Ionisation energy and minimum direct gap of films that contain germanium

The table below lists ionisation energy and minimum direct gap for 7 films that contain germanium, all calculated with PBE+D3(BJ) in SIESTA. All calculations start from structures already relaxed with PBEsol.

| crystal | crystal structure | film | ionisation energy (eV) | minimum direct gap (eV) |
|---|---|---|---|---|
| Si2GeN4(010) | P2_1/m | 4.4 Å | 5.812 | 0.704 |
| RbGeCl3(100) | P2_1/m | 16.4 Å | 5.678 | 3.794 |
| SiGeN2O(100) | P2_1 | 4.8 Å | 6.840 | 2.846 |
| SiGeSnN4(010) | P2_1/m | 7.8 Å | 5.517 | 0.271 |
| GeO2(001) | P4_12_12 | 9.0 Å | 7.872 | 2.278 |
| Si3GeO8(010) | Immm | 9.0 Å | 7.713 | 2.946 |
| GeSnO4(100) | Cmmm | 9.7 Å | 7.608 | 0.579 |

In this table, ionisation energy and minimum direct gap don't appear to be related in any clear way. Of all entries, GeO2(001) shows the highest ionisation energy, 7.872 eV, and SiGeSnN4(010) the lowest, 5.517 eV.